This data set holds 8 crystals that contain arsenic with their elastic constant C12, effective hole mass and mean nearest-neighbour distance, all calculated with r2SCAN using VASP.

| crystal | C12 (GPa) | hole mass (mₑ) | mean nearest-neighbour distance (Å) |
|---|---|---|---|
| Al4Bi2SbAs (P-42m) | 39.74 | 0.124 | 2.59 |
| Ga4As3P (P-43m) | 52.17 | 0.147 | 2.41 |
| Be2SiSnAs4 (I-4) | 49.92 | 0.203 | 2.32 |
| B2SbAs (R3m) | 47.60 | 0.210 | 2.12 |
| Al4SbAs2P (P-42m) | 53.26 | 0.263 | 2.45 |
| Al3SbAsP (P3m1) | 42.04 | 0.266 | 2.45 |
| PbAs2O6 (P-31m) | 117.77 | 0.610 | 1.92 |
| RbMg4As2P (P4/mmm) | 14.06 | 0.744 | 2.76 |

The elastic constant C12 ranged from 14.06 GPa for RbMg4As2P to 117.77 GPa for PbAs2O6. In most pairs of crystals, the one with the larger mean nearest-neighbour distance had the lower elastic constant C12. An example that did not follow was Al4SbAs2P against B2SbAs. The mean nearest-neighbour distance was 2.45 Å for Al4SbAs2P and 2.12 Å for B2SbAs, yet the elastic constant C12 of Al4SbAs2P (53.26 GPa) was higher than that of B2SbAs (47.60 GPa).

These calculations did not show whether all of these crystals can be made, and some of them exist only on paper.